# A comparison of Young's modulus and elastic constant C13 across crystals of space group I4/mmm that contain palladium

The table below lists the Young's modulus and elastic constant C13 of 11 crystals of space group I4/mmm that contain palladium, all calculated with MACE-MPA-0 in MACE 0.3.16.

```
crystal    Young's modulus (GPa)  C13 (GPa)
Ba2PdPbO4                  85.94       39.0
Y2PdO4                    130.30       63.1
PrPd2Sb2                   61.70       67.6
AgHg4Pd4                   65.74       79.6
CuPdSn                     81.44       90.6
MnCo5Pd2                  217.00      129.0
AlPd8                     124.63      136.8
Co3Pd2                    218.20      144.2
Ni5Pd3                    210.59      156.6
Fe2Pd3Pt2                 150.87      165.1
TaPd3                     251.34      175.6
```

There is a general tendency for the Young's modulus to be higher where the elastic constant C13 is higher. One exception concerns CuPdSn and Y2PdO4. The elastic constant C13 is higher for CuPdSn (90.6 GPa) than for Y2PdO4 (63.1 GPa), while the Young's modulus of CuPdSn, at 81.44 GPa, is lower than that of Y2PdO4, at 130.30 GPa. The Young's modulus ranges from 61.70 GPa for PrPd2Sb2 up to 251.34 GPa for TaPd3.